### Elastic constant C44, Young's modulus, elastic constant C13 and transverse speed of sound for a set of crystals that contain hafnium

This table holds calculated elastic constant C44, Young's modulus, elastic constant C13 and transverse speed of sound for 19 crystals that contain hafnium. The method is MACE-MPA-0, the program MACE.

```
crystal,structure,C44 (GPa),Young's modulus (GPa),C13 (GPa),transverse speed of sound (km/s)
MgSc2HfO6,R3,78.56,201,90.09,3.795
ZrHf2NbO8,P-42m,18.09,107,143.68,2.139
Lu2MgHfO6,R3,76.07,190,82.45,2.948
Hf5NbN6,P-3m1,149.93,324,215.13,3.109
Ba2SrHf3O9,P-3m1,103.14,243,101.67,3.514
HfCrC2,R-3m,200.63,401,192.93,3.929
Hf2Si2SeS,P4mm,100.83,220,76.16,3.284
ZrHf3Nb2N6,P-3m1,153.09,307,216.92,3.297
ZrHfSiB,P4/mmm,37.59,189,17.34,3.116
Hf2VNi,P4/mmm,44.60,129,78.45,2.077
Sr2HfSnO6,P4/m,87.94,223,87.71,3.622
Hf3NbN4,P4/mmm,87.22,316,165.31,3.124
Hf2MoN3,I4/mmm,71.98,296,192.52,3.023
HfCrAlN3,I4mm,106.51,292,166.71,3.671
HfCdO3,R32,33.82,99,86.39,2.080
Zr3HfO8,R-3m,158.89,232,206.60,3.497
Sr3Hf2TaO9,P4/mmm,68.51,226,82.31,3.435
HfWSnC,R3m,56.53,167,90.47,2.224
ZrHf4N5,R-3m,147.85,333,199.67,3.226
```

Of all entries, HfCrC2 has the highest Young's modulus (401 GPa) and HfCdO3 the lowest (99 GPa). Crystals with a higher elastic constant C44 mostly have a higher Young's modulus as well.

Against this tendency, Hf2Si2SeS has a higher elastic constant C44 than Hf2MoN3 (100.83 GPa against 71.98 GPa) and yet a lower Young's modulus (220 GPa against 296 GPa). Likewise, Zr3HfO8 combines a higher elastic constant C44 than Hf3NbN4 (158.89 GPa against 87.22 GPa) with a lower Young's modulus (232 GPa against 316 GPa). The 6 crystals that contain nitrogen have a mean Young's modulus of 311 GPa, the others one of 202 GPa.